**Band gaps of crystals of space group Cm**

This table contains 10 crystals of space group Cm. Their band gaps were not taken from experiment but calculated with LDA in GPAW. These calculations were performed on structures that had already been relaxed at the r2SCAN level. Unlike the other columns, the mean atomic mass is determined by the composition alone and does not come from the calculations.

| crystal | mean atomic mass (u) | band gap (eV) |
|---|---|---|
| AlGaIn2O6 | 42.23 | 1.782 |
| Al3Ga2P5 | 37.53 | 1.470 |
| YSc4GaN6 | 35.21 | 0.220 |
| Zn2Cd3HgTe6 | 119.51 | 0.204 |
| Sn8Pb2Te5Se5 | 119.85 | 0.172 |
| Si2SnC2 | 39.78 | 0.000 |
| Ca2As5P | 60.72 | 0.000 |
| Cu2HgPbSeS3 | 88.75 | 0.000 |
| Si3Ge2Pb3C4 | 74.93 | 0.000 |
| Si9Sn | 37.15 | 0.000 |

When the crystals are ordered by mean atomic mass, the values of the band gap show no clear trend. A mean band gap of 1.157 eV is obtained for the 3 crystals that contain gallium, compared with 0.054 eV for the others. Al3Ga2P5 and Si9Sn have nearly the same mean atomic mass (37.53 u and 37.15 u), but clearly different values of the band gap (1.470 eV and 0.000 eV). With LDA, the calculated band gaps are usually smaller than the measured values. The ability to make all of these crystals is not demonstrated by the calculations. Some exist only on paper.